Band gaps for a set of crystals of space group I-42m

The band gaps shown below were computed for 7 crystals of space group I-42m using LDA in PySCF 2.15.1. The crystal structures entering these calculations had been relaxed with r2SCAN in a prior step. The mean atomic mass simply reflects the formula of each crystal and is not a calculated result.

```
crystal     band gap (eV)  mean atomic mass (u)
InAgHg2Te4          0.000                141.78
TlAgHg2Te4          0.000                152.98
Al3InSb4            0.877                 85.35
Al3InAs4            1.220                 61.93
Al3InP4             1.616                 39.96
LaAl2BiO6           2.275                 49.78
BaSrZr2O6           3.331                 50.34
```

The series Al3InP4 1.616 eV, Al3InAs4 1.220 eV, Al3InSb4 0.877 eV shows the band gap falling at every step as one element descends its group. In most cases, a crystal with a larger band gap than another has a lower mean atomic mass. Among the departures from this tendency is BaSrZr2O6. Its band gap of 3.331 eV exceeds the 1.616 eV of Al3InP4, whereas its mean atomic mass (50.34 u) is higher than the 39.96 u found for Al3InP4.